**Table of lattice parameter a and maximum atomic spin moment, crystals of the CsCl type**

Here are lattice parameter a and maximum atomic spin moment of 9 crystals of the CsCl type. Every number comes from an AM05 calculation in SIESTA.

```json
[
  {"crystal": "FePd", "a (Å)": 2.9970, "max. spin moment of an atom (μB)": 3.0},
  {"crystal": "MnAu", "a (Å)": 3.1385, "max. spin moment of an atom (μB)": 3.7},
  {"crystal": "FeNi", "a (Å)": 2.8056, "max. spin moment of an atom (μB)": 2.7},
  {"crystal": "MgMn", "a (Å)": 3.1957, "max. spin moment of an atom (μB)": 3.4},
  {"crystal": "CoNi", "a (Å)": 2.7661, "max. spin moment of an atom (μB)": 1.6},
  {"crystal": "VFe", "a (Å)": 2.8408, "max. spin moment of an atom (μB)": 0.9},
  {"crystal": "CoSi", "a (Å)": 2.7509, "max. spin moment of an atom (μB)": 0.4},
  {"crystal": "CoMo", "a (Å)": 2.9595, "max. spin moment of an atom (μB)": 1.4},
  {"crystal": "FePt", "a (Å)": 3.0141, "max. spin moment of an atom (μB)": 3.0}
]
```

The maximum atomic spin moment of MnAu is the largest in the set (3.7 μB), and that of CoSi is the smallest (0.4 μB). In most cases, the crystal with the larger lattice parameter a also has the larger maximum atomic spin moment. VFe and CoNi do not fit the tendency. The lattice parameter a of VFe is larger (2.8408 Å against 2.7661 Å), while its maximum atomic spin moment is smaller (0.9 μB against 1.6 μB). Splitting the table, the 3 crystals that contain cobalt average 1.1 μB in maximum atomic spin moment, against 2.8 μB for all others.